# Results for crystals of three elements: density and mean nearest-neighbour distance

We calculate density and mean nearest-neighbour distance for 14 crystals of three elements with r2SCAN, running the unnamed code, and list the results below. Mean atomic mass needs no calculation. The formula fixes it.

\begin{tabular}{lrrrr}
\hline
crystal & structure & mean atomic mass (u) & density (g/cm³) & mean nearest-neighbour distance (Å) \\
\hline
In3Sb2As & P3m1 & 110.5 & 5.6 & 2.74 \\
Ta3IrSi4 & Pm & 105.9 & 11.7 & 2.49 \\
HfSnSe4 & Cm & 102.2 & 5.7 & 2.59 \\
Sn4Se7S & R3m & 88.3 & 5.5 & 2.68 \\
CdPbO2 & P4/mmm & 87.9 & 9.4 & 2.49 \\
AlCuTe2 & I-42d & 86.4 & 5.2 & 2.60 \\
TiNbGe & P-62m & 71.1 & 7.2 & 2.61 \\
AlBSb2 & P3m1 & 70.3 & 4.9 & 2.41 \\
GaInP2 & Pmn2\_1 & 61.6 & 4.5 & 2.40 \\
Co3Ir2Si10 & C2/m & 56.1 & 6.9 & 2.30 \\
GaIrO4 & I4\_1md & 54.3 & 8.8 & 1.93 \\
Zr3MoN4 & Cmmm & 53.2 & 7.6 & 2.24 \\
MgZn3O4 & R-3m & 35.6 & 6.1 & 2.12 \\
TiVO4 & Pnc2 & 27.1 & 4.5 & 1.87 \\
\hline
\end{tabular}

The mean atomic mass and the mean nearest-neighbour distance tend to rise together here: a higher mean atomic mass usually comes with a larger mean nearest-neighbour distance. Compare Ta3IrSi4 with TiNbGe: the mean atomic mass of Ta3IrSi4 is higher (105.9 u against 71.1 u), and still its mean nearest-neighbour distance is smaller, at 2.49 Å against 2.61 Å. The mean nearest-neighbour distance is largest for In3Sb2As (2.74 Å) and smallest for TiVO4 (1.87 Å).